The table below lists the formation energy and maximum zone-centre phonon frequency without LO shift of 16 crystals of space group Pmm2, calculated with PET-OMat-S in UPET.

| crystal | formation energy (eV/atom) | max. phonon at Γ, no LO shift (cm⁻¹) |
|---|---|---|
| Sc5In3N8 | −1.10 | 581.98 |
| Zr2TiNbSi4 | −0.48 | 369.34 |
| SnPb3TeSe2S | −0.47 | 157.45 |
| ZrTi2TaSi4 | −0.45 | 391.70 |
| Sr2Al2GaGe | −0.44 | 329.17 |
| Nb2CuIr | −0.22 | 220.14 |
| MnFe2Pd8Pt | −0.17 | 208.07 |
| Fe3CoNi4Pt4 | −0.16 | 254.60 |
| Fe2Co2Ni7Pt | −0.07 | 272.66 |
| Sc2HfNbAg4 | 0.01 | 202.22 |
| Co2NiMo | 0.05 | 252.82 |
| Co3Ni2Pd3 | 0.05 | 236.09 |
| NiCu2Ag | 0.14 | 238.19 |
| Na2Cd2TeC | 0.21 | 572.20 |
| CoCuRu2 | 0.23 | 256.71 |
| TaSiSnC | 0.53 | 806.61 |

The formation energy ranges from −1.10 eV/atom for Sc5In3N8 to 0.53 eV/atom for TaSiSnC. Across these crystals, knowing the formation energy says little about the maximum zone-centre phonon frequency without LO shift.